Using the chgnet package and CHGNet 0.3.0, we calculated the bulk modulus, Debye temperature, maximum zone-centre phonon frequency without LO shift and shear modulus for 10 crystals of four elements, and the table shows the results.

| crystal | bulk modulus (GPa) | elastic Debye temperature (K) | max. phonon at Γ, no LO shift (cm⁻¹) | shear modulus (GPa) |
|---|---|---|---|---|
| VPbNO2 (P4/mmm) | 163.25 | 422.11 | 438.40 | 71.0 |
| ZnFeNiO4 (Imma) | 97.17 | 387.05 | 507.80 | 35.2 |
| Ti2TaNbO8 (C2/m) | 175.63 | 408.66 | 560.91 | 45.1 |
| TiAl2BiO6 (R3) | 105.91 | 402.46 | 612.79 | 44.8 |
| NbVIr2O8 (Immm) | 197.93 | 319.48 | 639.37 | 36.2 |
| AlFe2BiO6 (R3) | 133.56 | 387.98 | 641.94 | 43.9 |
| Hf2TiNbO8 (P2) | 143.66 | 275.37 | 664.57 | 24.2 |
| CsRbSiF6 (F-43m) | 15.21 | 152.63 | 690.82 | 5.2 |
| Ti2NbVO8 (Immm) | 187.03 | 541.11 | 740.80 | 59.4 |
| Mg2CrSO8 (Amm2) | 49.48 | 465.81 | 1033.03 | 31.4 |

- A higher shear modulus mostly comes with a higher Debye temperature.
- Compare TiAl2BiO6 with Mg2CrSO8. TiAl2BiO6 has a higher shear modulus, 44.8 GPa against 31.4 GPa, and still its Debye temperature, at 402.46 K, is lower than that of Mg2CrSO8, at 465.81 K.
- The 3 crystals that contain vanadium have a mean shear modulus of 55.5 GPa, compared with 32.8 GPa for the rest.